**Volume per atom, formation energy and density in crystals that contain copper**

None of the numbers in this table were measured. They are the volume per atom, formation energy and density of 9 crystals that contain copper, computed with LDA in SIESTA. The mean atomic mass was not computed in the calculations but derived from the formula.

<table>
<tr><th>crystal</th><th>volume per atom (Å³)</th><th>formation energy (eV/atom)</th><th>mean atomic mass (u)</th><th>density (g/cm³)</th></tr>
<tr><td>CuAsH4 (Cmmm)</td><td>8.50</td><td>0.3084</td><td>23.8</td><td>4.641</td></tr>
<tr><td>AlCuRu (half-Heusler)</td><td>14.43</td><td>0.2935</td><td>63.9</td><td>7.349</td></tr>
<tr><td>CuPt (Amm2)</td><td>13.70</td><td>0.1330</td><td>129.3</td><td>15.668</td></tr>
<tr><td>InCuSn2 (P-6m2)</td><td>22.63</td><td>0.0722</td><td>103.9</td><td>7.629</td></tr>
<tr><td>NiCu2Sn (Heusler)</td><td>13.02</td><td>0.0678</td><td>76.1</td><td>9.707</td></tr>
<tr><td>Co5CuSn6 (P-3m1)</td><td>16.30</td><td>−0.0153</td><td>89.2</td><td>9.085</td></tr>
<tr><td>CuBiNCl (R3m)</td><td>16.73</td><td>−0.0157</td><td>80.5</td><td>7.989</td></tr>
<tr><td>CuRh2Te4 (spinel)</td><td>23.34</td><td>−0.2018</td><td>111.4</td><td>7.925</td></tr>
<tr><td>YSc3Cu4 (Im-3m)</td><td>16.55</td><td>−0.2189</td><td>59.7</td><td>5.994</td></tr>
</table>

There is a general tendency in the table for a larger volume per atom to go along with a lower formation energy. Compare AlCuRu and NiCu2Sn: the volume per atom is larger for AlCuRu (14.43 Å³, against 13.02 Å³), while the formation energy is higher (0.2935 eV/atom, against 0.0678 eV/atom). No crystal here exceeds CuRh2Te4 in volume per atom, which reaches 23.34 Å³, and none falls below CuAsH4, at 8.50 Å³.